**The layer spacing and band gap of sheets that contain platinum**

Using GPAW and the PBE+D3(BJ) method, we computed the layer spacing and band gap for 10 sheets that contain platinum, and the table gathers them in one place.

\begin{tabular}{lrrr}
\hline
crystal & form & layer spacing (Å) & band gap (eV) \\
\hline
HfPtTe2S2 & 2 layers & 6.03 & 0.00 \\
PtO2 & turned 180°, O over O & 4.86 & 1.55 \\
NiPtSe2 & turned 180°, Se over Pt & 6.38 & 0.00 \\
PtTe & 2 layers & 6.55 & 0.00 \\
PtTe2 & turned 180°, Te over Pt & 5.45 & 0.00 \\
PtBrCl & parallel, Br over Cl & 6.12 & 0.00 \\
Pt2TeSe3 & 2 layers & 9.76 & 0.00 \\
TiPtTe3S & 2 layers & 6.14 & 0.00 \\
Pt2TeSe2S & 2 layers & 9.69 & 0.00 \\
PtSeS & turned 180°, Se over Se & 5.20 & 0.67 \\
\hline
\end{tabular}

Crystals with a larger layer spacing tend to have a smaller band gap. Of all the crystals in the table, Pt2TeSe3 has the largest layer spacing, at 9.76 Å, and PtO2 has the smallest, at 4.86 Å. Of the crystals in the table, 4 contain selenium. Their mean layer spacing is 7.76 Å, against 5.86 Å for the others.